The table lists band gaps for 11 crystals that contain silver, calculated with rSCAN in VASP. The crystal structures were relaxed beforehand with PBE. The mean atomic mass column follows directly from each formula and was not calculated.

```
crystal,structure,mean atomic mass (u),band gap (eV)
Zn2AgAuPd2,P-6m2,108.07,0.000
RbAgI2,P-3m1,111.78,2.674
Ag2O,Pn-3m,77.25,0.189
In7Ag4Sb,R3m,113.08,0.000
AlCo2Ag2As,P3m1,72.58,0.000
AgW4,I4/m,168.65,0.000
Li2Zn2AgAu,P-6m2,74.91,0.000
RbAgBr2,P-3m1,88.29,2.695
Ag3NO4,P-43n,50.20,0.147
RbAgCl2,P-3m1,66.06,3.020
GaAgSbCl,R3m,83.70,0.731
```

Replacing one element by the next in its group lowers the band gap each time: RbAgCl2 3.020 eV, RbAgBr2 2.695 eV, RbAgI2 2.674 eV. The band gap and the mean atomic mass show no clear relation in this table. The mean band gap is 2.796 eV for the 3 crystals that contain rubidium and 0.133 eV for the remainder.